The table lists surface energy, net spin moment per atom and density of states near the Fermi level for 8 films with (110) faces that contain platinum, calculated with PBE in GPAW 26.7.0.

| crystal | crystal structure | film | surface energy (J/m²) | net moment per atom (μB) | DOS within 0.2 eV of the Fermi level (states/eV per atom) |
|---|---|---|---|---|---|
| CoPt(110) | P4/mmm | 9.5 Å | 2.2 | 1.207 | 1.39 |
| FeNiPt2(110) | P4/mmm | 3.8 Å | 2.0 | 1.241 | 1.30 |
| Fe2PdPt(110) | P4/mmm | 3.8 Å | 1.9 | 1.771 | 1.04 |
| FeNi2Pt(110) | Pmmm | 4.2 Å | 1.7 | 1.233 | 1.05 |
| CoNiPt2(110) | Pmmm | 8.7 Å | 1.7 | 0.855 | 1.27 |
| Al2CoPt(110) | P4/mmm | 6.4 Å | 1.4 | 0.064 | 0.48 |
| CoCuAuPt(110) | Pmm2 | 4.4 Å | 1.3 | 0.598 | 0.94 |
| MnPtSb(110) | half-Heusler | 11.0 Å | 1.0 | 1.349 | 0.40 |

Crystals with a higher density of states near the Fermi level mostly have a higher surface energy as well. CoNiPt2(110) does not fit this trend. Its density of states near the Fermi level is higher than that of Fe2PdPt(110) (1.27 states/eV per atom against 1.04 states/eV per atom), yet its surface energy is lower (1.7 J/m² against 1.9 J/m²). Mean surface energy: 1.9 J/m² for the 3 crystals that contain iron, 1.5 J/m² for the rest. CoPt(110) has the highest surface energy in the table, 2.2 J/m², and MnPtSb(110) the lowest, 1.0 J/m².